# Crystals of space group R-3m: net spin moment per atom and volume per atom

For 6 crystals of space group R-3m we have calculated the net spin moment per atom and volume per atom with rev-vdW-DF2, using VASP 6.6.1, and the results are collected in the following table. We should add that the mean atomic mass does not come from the calculations, since it is fixed by the chemical formula alone.

| crystal | mean atomic mass (u) | net moment per atom (μB) | volume per atom (Å³) |
|---|---|---|---|
| MnBi2Te4 | 140.47 | 0.7 | 31.583 |
| Li2Co3F8 | 26.36 | 0.7 | 11.532 |
| FeBi2Se4 | 112.81 | 0.6 | 25.582 |
| Mn3Te4 | 96.46 | 0.5 | 22.416 |
| AlCo | 42.96 | 0.3 | 12.148 |
| VSeS | 53.99 | 0.1 | 18.335 |

The ordering by mean atomic mass and the ordering by volume per atom coincide completely for these crystals. The volume per atom ranges from 11.532 Å³ for Li2Co3F8 up to 31.583 Å³ for MnBi2Te4.